### Table of maximum zone-centre phonon frequency without LO shift, minimum direct gap and static permittivity for crystals that contain aluminium

The table lists the maximum zone-centre phonon frequency without LO shift, minimum direct gap and static permittivity of 9 crystals that contain aluminium, calculated with PBE in Quantum ESPRESSO.

| crystal | structure | max. phonon at Γ, no LO shift (cm⁻¹) | minimum direct gap (eV) | static relative permittivity |
|---|---|---|---|---|
| AlHO2 | Pmn2_1 | 2508.40 | 5.68 | 10.6 |
| YAl3N4 | P3m1 | 791.30 | 2.65 | 11.2 |
| LaAlO3 | R-3c | 725.14 | 4.10 | 29.4 |
| LuAlO3 | R3c | 715.53 | 5.25 | 16.5 |
| Al2GaN3 | Cmc2_1 | 705.63 | 3.23 | 9.4 |
| AlGa3O6 | R3 | 668.70 | 3.21 | 14.9 |
| Al2B3As5 | C2 | 606.46 | 1.62 | 11.9 |
| Al2S3 | R-3c | 397.27 | 2.73 | 15.3 |
| ScAlP2 | P3m1 | 380.13 | 1.80 | 12.6 |

The highest maximum zone-centre phonon frequency without LO shift belongs to AlHO2 (2508.40 cm⁻¹) and the lowest to ScAlP2 (380.13 cm⁻¹). There is a general tendency for the maximum zone-centre phonon frequency without LO shift to increase with the minimum direct gap. The tendency does not hold for Al2GaN3 and YAl3N4. Although Al2GaN3 has the larger minimum direct gap of the two (3.23 eV, 2.65 eV), its maximum zone-centre phonon frequency without LO shift of 705.63 cm⁻¹ is lower than the 791.30 cm⁻¹ of YAl3N4. The mean maximum zone-centre phonon frequency without LO shift is 1154.44 cm⁻¹ over the 4 crystals that contain oxygen and 576.16 cm⁻¹ over the remainder.